Computed gap between filled and empty levels and maximum atomic spin moment of point defects in crystals that contain oxygen

The table lists 9 point defects in crystals that contain oxygen with their gap between filled and empty levels and maximum atomic spin moment, calculated with LDA in VASP. Before these calculations, the crystal structures had been relaxed with r2SCAN.

| crystal | crystal structure | defect | gap between filled and empty levels (eV) | max. spin moment of an atom (μB) |
|---|---|---|---|---|
| HfO2 | P2_1/c | Mo-doped, cell of 24 atoms | 0.71 | 1.564 |
| LaNbO4 | I4_1/a | Re-doped, cell of 48 atoms | 0.27 | 1.309 |
| MoO3 | P2_1/c | Lu-doped, cell of 32 atoms | 0.20 | 0.642 |
| TiO2 | rutile | 25% La | 0.10 | 0.553 |
| CaSO4 | Cmcm | In-doped, cell of 48 atoms | 0.25 | 0.482 |
| ZnSiO3 | Imm2 | 8.33% N | 0.27 | 0.449 |
| CaO | rock salt | As-doped, cell of 32 atoms | 0.00 | 0.314 |
| CaWO4 | I4_1/a | Bi-doped, cell of 48 atoms | 0.00 | 0.228 |
| NbInO4 | P2/c | Cd-doped, cell of 24 atoms | 0.00 | 0.115 |

The maximum atomic spin moment and the gap between filled and empty levels tend to rise together: a larger maximum atomic spin moment usually means a larger gap between filled and empty levels. The tendency does not hold for Lu-doped MoO3 and ZnSiO3 with 8.33% N. Although Lu-doped MoO3 has the larger maximum atomic spin moment, 0.642 μB compared with 0.449 μB, its gap between filled and empty levels of 0.20 eV is smaller than the 0.27 eV of ZnSiO3 with 8.33% N.